**Calculated lattice parameter c, volume per atom and formation energy of crystals of space group Pbcn**

Listed below are 8 crystals of space group Pbcn together with their lattice parameter c, volume per atom and formation energy, as calculated in MACE at the MACE-MPA-0+D3(BJ) level. The mean atomic mass in the table is not a calculated result. It follows directly from the chemical formula.

| crystal | mean atomic mass (u) | c (Å) | volume per atom (Å³) | formation energy (eV/atom) |
|---|---|---|---|---|
| Al2O3 | 20 | 4.9411 | 8.38 | -3.176 |
| TiO2 | 27 | 4.9029 | 10.36 | -3.212 |
| GeO2 | 35 | 4.8140 | 9.40 | -1.857 |
| TaAlO4 | 45 | 4.7859 | 10.17 | -3.149 |
| SnO2 | 50 | 5.2624 | 12.09 | -1.926 |
| LaSbO4 | 54 | 5.1521 | 15.07 | -2.644 |
| In2O3 | 56 | 5.6608 | 12.58 | -1.788 |
| SnS2 | 61 | 6.3310 | 21.97 | -0.374 |

- The highest formation energy in the table belongs to SnS2, at -0.374 eV/atom, and the lowest to TiO2, at -3.212 eV/atom.
- The mean atomic mass and the formation energy tend to rise together: a higher mean atomic mass mostly goes with a higher formation energy.
- The trend does not hold for LaSbO4 and GeO2. Although the mean atomic mass of LaSbO4 is higher (54 u against 35 u), its formation energy of -2.644 eV/atom is lower than the -1.857 eV/atom of GeO2.